**Maximum atomic spin moments for a set of crystals that contain hafnium**

For 18 crystals that contain hafnium, the maximum atomic spin moments were calculated in VASP at the HSE06 level and are listed below. Before these calculations, all structures were relaxed using r2SCAN. Unlike the other columns, the mean atomic mass is taken from the formula rather than calculated.

| crystal | max. spin moment of an atom (μB) | mean atomic mass (u) |
|---|---|---|
| HfTi2TaO8 (C2/m) | 0.46 | 49 |
| HfTi2TaO8 (Imm2) | 0.76 | 49 |
| Hf2TiNbO8 (Cmm2) | 0.81 | 52 |
| HfTi2VO8 (C222) | 0.95 | 38 |
| HfTi2VO8 (Imm2) | 0.99 | 38 |
| ZrHf2VO8 (Cmmm) | 0.99 | 52 |
| Hf3VO8 (Cmmm) | 0.99 | 60 |
| Zr2HfVO8 (Amm2) | 1.02 | 45 |
| HfVO4 (P-4m2) | 1.02 | 49 |
| Hf3VO8 (P-4m2) | 1.04 | 60 |
| HfVO4 (Pmc2_1) | 1.04 | 49 |
| HfVO4 (P4/mmm) | 1.07 | 49 |
| Sr2HfFeO6 (Fm-3m) | 1.79 | 51 |
| HfVW2O8 (P-4m2) | 2.07 | 60 |
| Hf2NbMoO8 (C222) | 2.55 | 56 |
| HfVF6 (Fm-3m) | 2.71 | 43 |
| HfCoF6 (Fm-3m) | 2.79 | 44 |
| Hf2NbFeO8 (Cmm2) | 4.25 | 53 |

The largest maximum atomic spin moment in the table belongs to Hf2NbFeO8 (4.25 μB), the smallest to HfTi2TaO8 (C2/m) (0.46 μB). In this set, knowing the maximum atomic spin moment of a crystal says little about its mean atomic mass.